For 8 crystals of two elements, the volume per atom and lattice thermal conductivity at 300 K given below were obtained from PET-OMAD-S+D3(BJ) calculations performed with UPET 0.3.1.

| crystal | volume per atom (Å³) | lattice thermal conductivity at 300 K (W/(m K)) |
|---|---|---|
| ZrO2 (P4_2/nmc) | 10.86 | 7.0 |
| BaTe (rock salt) | 39.98 | 9.0 |
| MgSe (rock salt) | 19.38 | 14.2 |
| InSb (zinc blende) | 33.34 | 13.7 |
| FeS2 (Pnnm) | 12.66 | 73.3 |
| BeSe (zinc blende) | 16.35 | 120.1 |
| K2Se (antifluorite) | 34.53 | 3.5 |
| CdF2 (fluorite) | 12.84 | 4.3 |

In the present data, the lattice thermal conductivity at 300 K gives no reliable indication of the volume per atom. Of all entries, BaTe shows the largest volume per atom, 39.98 Å³, and ZrO2 the smallest, 10.86 Å³.